This table covers 12 crystals of space group R-3m. For each of them it gives the minimum direct gap and density. The values come from PBE calculations run in the unnamed code.

\begin{tabular}{lrr}
\hline
crystal & minimum direct gap (eV) & density (g/cm³) \\
\hline
Cs2BrF & 4.32 & 3.975 \\
LaOF & 4.24 & 5.939 \\
Mg4ZnO5 & 3.25 & 4.140 \\
Mg3ZnO4 & 3.15 & 4.304 \\
BaSrO2 & 2.69 & 5.464 \\
AgBiO2 & 2.04 & 7.641 \\
LiCuCl2 & 1.97 & 3.426 \\
Cs4TaBiCl12 & 1.21 & 3.321 \\
GaP & 1.14 & 3.977 \\
MgS2 & 1.02 & 2.333 \\
Si3Ge2 & 0.93 & 3.522 \\
Cs4NbBiCl12 & 0.65 & 3.119 \\
\hline
\end{tabular}

No crystal in the table exceeds the density of AgBiO2, which is 7.641 g/cm³. None falls below that of MgS2, which is 2.333 g/cm³. Crystals with a larger minimum direct gap mostly have a higher density as well. Cs2BrF does not fit this pattern when set beside AgBiO2. Its minimum direct gap is larger, 4.32 eV against 2.04 eV. Its density is lower, 3.975 g/cm³ against 7.641 g/cm³. Taken together, the 5 crystals that contain oxygen average 5.498 g/cm³ in density. The remaining crystals average 3.382 g/cm³. Measured volumes are usually slightly smaller than those from PBE. The calculated densities are correspondingly slightly low.